## Crystals that contain copper: calculated Fermi velocity and density of states near the Fermi level

We report the Fermi velocity and density of states near the Fermi level of 10 crystals that contain copper, calculated at the LDA level with FLEUR MaX-R8.1. The crystal structures had previously been relaxed with r2SCAN+D3(BJ). The mean atomic mass requires no calculation, as it is fixed by the chemical formula.

| crystal | mean Fermi velocity (×10⁵ m/s) | DOS within 0.2 eV of the Fermi level (states/eV per atom) | mean atomic mass (u) |
|---|---|---|---|
| CuO2 (R-3m) | 2.25 | 0.907 | 31.8 |
| CuSe (zinc blende) | 5.48 | 0.778 | 71.3 |
| CuS (rock salt) | 7.87 | 0.507 | 47.8 |
| CuS2 (R-3m) | 5.39 | 0.602 | 42.6 |
| CuTe (Pmmn) | 7.35 | 0.352 | 95.6 |
| CuS (wurtzite) | 4.51 | 0.744 | 47.8 |
| CuSe (Pmmn) | 5.25 | 0.459 | 71.3 |
| CuS (zinc blende) | 5.14 | 0.785 | 47.8 |
| CuSe (P4/nmm) | 4.58 | 0.673 | 71.3 |
| CuN2 (fluorite) | 6.59 | 0.321 | 30.5 |

A higher density of states near the Fermi level is, for the most part, accompanied by a lower Fermi velocity. One exception is CuSe (zinc blende) relative to CuSe (Pmmn). The density of states near the Fermi level is 0.778 states/eV per atom for CuSe (zinc blende) and 0.459 states/eV per atom for CuSe (Pmmn), but the Fermi velocity of CuSe (zinc blende), 5.48 ×10⁵ m/s, is higher than the 5.25 ×10⁵ m/s of CuSe (Pmmn). Likewise, CuS (rock salt) exceeds CuN2 in density of states near the Fermi level, with a higher value of 0.507 states/eV per atom against 0.321 states/eV per atom, whilst its Fermi velocity of 7.87 ×10⁵ m/s is higher than the 6.59 ×10⁵ m/s obtained for CuN2.